# Notes on band gap and formation energy of crystals of space group I-4m2 that contain oxygen

I used GPAW with PBE to calculate the band gap and formation energy of the 14 crystals of space group I-4m2 that contain oxygen in this table.

```
crystal     band gap (eV)  formation energy (eV/atom)
NbMoO4              0.000                       -2.10
NbWO4               0.000                       -2.16
ZrHfTiSiO8          3.691                       -3.12
Hf2SiGeO8           4.730                       -2.81
ScTaO4              2.704                       -3.18
Hf2SiSnO8           3.382                       -2.68
W4BO                0.000                       -0.11
TiTaO4              0.000                       -2.82
TiWO4               0.000                       -2.36
HfSi2PbO8           1.181                       -2.37
Hf2SiPbO8           2.006                       -2.46
HfSi2SnO8           2.663                       -2.56
GeSnO4              1.076                       -1.52
HfSi2GeO8           1.261                       -2.39
```

Going down the group in the series HfSi2GeO8 1.261 eV, HfSi2SnO8 2.663 eV, HfSi2PbO8 1.181 eV, the band gap neither rises nor falls all the way. Sorting by formation energy roughly reverses the order by band gap, since higher formation energies tend to come with smaller band gaps. One pair that does not fit is HfSi2GeO8 (formation energy -2.39 eV/atom, band gap 1.261 eV) and TiTaO4 (formation energy -2.82 eV/atom, band gap 0.000 eV). The formation energy of HfSi2GeO8 is higher, and still its band gap is larger. The 7 crystals that contain silicon have a mean band gap of 2.702 eV, the others one of 0.540 eV. The formation energy is almost equal for Hf2SiGeO8 and TiTaO4, -2.81 eV/atom against -2.82 eV/atom, yet the band gap differs clearly, 4.730 eV against 0.000 eV.

With PBE, calculated band gaps tend to come out smaller than measured band gaps.